**Formation energy, band gap and mean nearest-neighbour distance of selected crystals that contain fluorine**

Calculation setup: rev-vdW-DF2, code VASP. The table gives formation energy, band gap and mean nearest-neighbour distance for 15 crystals that contain fluorine.

\begin{tabular}{lrrr}
\hline
crystal & formation energy (eV/atom) & band gap (eV) & mean nearest-neighbour distance (Å) \\
\hline
ZnPb2F6 (Immm) & -2.37 & 3.883 & 2.23 \\
GeSnF4 (P4/nmm) & -2.16 & 2.827 & 2.18 \\
GeF2 (rutile) & -2.04 & 2.935 & 2.22 \\
Pb2OF2 (C2/m) & -1.93 & 2.871 & 2.25 \\
SrGeI2F2 (R-3m) & -1.80 & 2.213 & 2.81 \\
SiSnS2F2 (Pmn2\_1) & -1.47 & 1.149 & 2.01 \\
Cu2OF2 (C2/m) & -1.19 & 0.000 & 1.89 \\
LiBiNF (P3m1) & -1.08 & 1.474 & 2.09 \\
Pb2AsF (Pmmn) & -0.84 & 0.000 & 2.68 \\
MoTeN3F3 (Cm) & -0.84 & 0.753 & 1.68 \\
In2SbF (P-6m2) & -0.68 & 0.000 & 2.83 \\
SnPbAsF (Amm2) & -0.67 & 0.000 & 2.73 \\
Ge2AsF (Pmn2\_1) & -0.66 & 0.629 & 2.33 \\
Ga2SbF (P-6m2) & -0.65 & 0.000 & 2.44 \\
WSbF (P-6m2) & -0.14 & 0.000 & 2.60 \\
\hline
\end{tabular}

- Splitting the table, the 3 crystals that contain antimony average 0.000 eV in band gap, against 1.561 eV for all others.
- Sorting by formation energy roughly reverses the order by band gap, with a higher formation energy usually meaning a smaller band gap.
- Ge2AsF goes against this: its formation energy is higher than that of Cu2OF2 (-0.66 eV/atom against -1.19 eV/atom), yet its band gap is larger (0.629 eV against 0.000 eV).